## Computed band gaps of crystals of space group P-4m2 that contain tellurium

Calculated band gaps are given here for 7 crystals of space group P-4m2 that contain tellurium. The method is PBEsol, and the program is FLEUR. Before these calculations, all structures were relaxed with r2SCAN. No calculation enters the mean atomic mass. It is fixed by the composition.

| crystal | band gap (eV) | mean atomic mass (u) |
|---|---|---|
| MgCdTe2 | 1.35 | 98 |
| Zn2TeSe | 0.86 | 84 |
| Al3CuAs2Te2 | 0.75 | 69 |
| MgHgTe2 | 0.53 | 120 |
| Cd2TeSe | 0.34 | 108 |
| TlCuTe2 | 0.00 | 131 |
| HgCdTe2 | 0.00 | 142 |

Where the mean atomic mass is higher, the band gap is usually smaller. Compare MgCdTe2 with Al3CuAs2Te2. The mean atomic mass of MgCdTe2 is higher: 98 u against 69 u. The band gap of MgCdTe2 is larger: 1.35 eV against 0.75 eV.

The band gaps here come from PBEsol. Such values are usually smaller than measured ones.